**Defect formation energy and outward shift of the neighbours of point defects in crystals that contain selenium**

For 17 point defects in crystals that contain selenium, the defect formation energy and outward shift of the neighbours were calculated at the PBE+D3(BJ) level using VASP. The results are collected in the following table.

| crystal | crystal structure | defect | defect formation energy (eV) | mean outward shift of neighbours (Å) |
|---|---|---|---|---|
| Ga3InSe3S | P3m1 | In-on-S antisite, cell of 32 atoms | 3.024 | 0.04 |
| Se | P3_121 | Se vacancy, cell of 26 atoms | 1.297 | −0.12 |
| HfSnSe4 | P-3m1 | Hf vacancy, cell of 23 atoms | 6.899 | −0.06 |
| TaVSe4 | P-6m2 | V vacancy, cell of 23 atoms | 3.833 | 0.00 |
| TiMoSeS3 | P3m1 | Se vacancy, cell of 23 atoms | 1.345 | 0.22 |
| W4Te3Se5 | P3m1 | Se-on-W antisite (site 4 of 4), cell of 36 atoms | 3.489 | 0.18 |
| W4TeSe7 | Pm | Se vacancy (site 4 of 7), cell of 23 atoms | 3.323 | −0.08 |
| Nb4TeSe7 | P3m1 | Te-on-Se antisite (site 2 of 7), cell of 36 atoms | 0.633 | 0.07 |
| NbWSeS3 | P3m1 | S-on-W antisite, cell of 24 atoms | 5.253 | 0.07 |
| GaIn3Te2Se2 | P3m1 | Te vacancy (next to 3 Ga), cell of 31 atoms | 2.587 | −0.17 |
| ZrSnSe4 | P2/m | Sn vacancy, cell of 23 atoms | 3.131 | −0.31 |
| NbSeS | P-6m2 | Se vacancy, cell of 23 atoms | 2.415 | 0.17 |
| WMo3Te5Se3 | Pm | Te vacancy (site 3 of 5), cell of 23 atoms | 2.872 | −0.02 |
| HfSe2 | CdI2 type | Se vacancy, cell of 26 atoms | 1.504 | 0.31 |
| TaMo3Se2S6 | P3m1 | Se-on-S antisite (site 1 of 6), cell of 36 atoms | 0.476 | 0.04 |
| ZrHfTe2Se2 | P3m1 | Zr-on-Hf antisite, cell of 24 atoms | −0.121 | 0.02 |
| WMoSe4 | P-6m2 | Se vacancy (next to 3 Mo), −1.6% biaxial strain in the (0001) plane, cell of 23 atoms | 2.937 | −0.05 |

Reading down the defect formation energy column, the highest value is that of the Hf vacancy in HfSnSe4, 6.899 eV, and the lowest value is that of the Zr-on-Hf antisite in ZrHfTe2Se2, −0.121 eV. No clear trend connects the defect formation energy with the outward shift of the neighbours for these crystals.

The defect energies are for neutral defects, with atoms exchanged with the pure elements.